The table lists the defect formation energy and maximum shift of a host atom of 9 fluorine interstitials, as calculated with PBEsol in GPAW.

```
crystal,crystal structure,defect,defect formation energy (eV),max. shift of a host atom (Å)
Si3Ge4Sn,P3m1,"F interstitial, cell of 33 atoms",-2.648,0.05
Si2GeC,P3m1,"F interstitial, cell of 37 atoms",-2.631,0.09
AlP,wurtzite,"F interstitial, cell of 37 atoms",-2.063,0.25
ZnCdO2,P3m1,"F interstitial, cell of 37 atoms",-0.897,0.18
NiSi3P4,I-42m,"F interstitial, cell of 33 atoms",-0.826,1.29
TeO2,P4_12_12,"F interstitial, cell of 25 atoms",-0.165,1.04
Si3PbO8,C2,"F interstitial, cell of 25 atoms",0.070,0.87
SiGeO4,P2_1,"F interstitial, cell of 25 atoms",0.316,0.59
KAlF4,P4/mbm,"F interstitial, cell of 25 atoms",1.059,0.75
```

The largest maximum shift of a host atom in the table is found for the F interstitial in NiSi3P4 (1.29 Å), the smallest for the F interstitial in Si3Ge4Sn (0.05 Å). Where the defect formation energy is higher, the maximum shift of a host atom is, as a rule, larger too. An exception is formed by the F interstitial in SiGeO4 and the F interstitial in NiSi3P4: the defect formation energy of the F interstitial in SiGeO4 (0.316 eV) is higher than that of the F interstitial in NiSi3P4 (-0.826 eV), yet its maximum shift of a host atom (0.59 Å) is smaller than that of the F interstitial in NiSi3P4 (1.29 Å). Also inconsistent with the tendency are the values for the F interstitial in KAlF4 and the F interstitial in TeO2. The maximum shift of a host atom of the F interstitial in KAlF4 is smaller (0.75 Å against 1.04 Å), even though the F interstitial in KAlF4 has the higher defect formation energy (1.059 eV against -0.165 eV). When the 3 crystals that contain germanium are taken separately, their mean maximum shift of a host atom is 0.24 Å, against 0.73 Å for all others.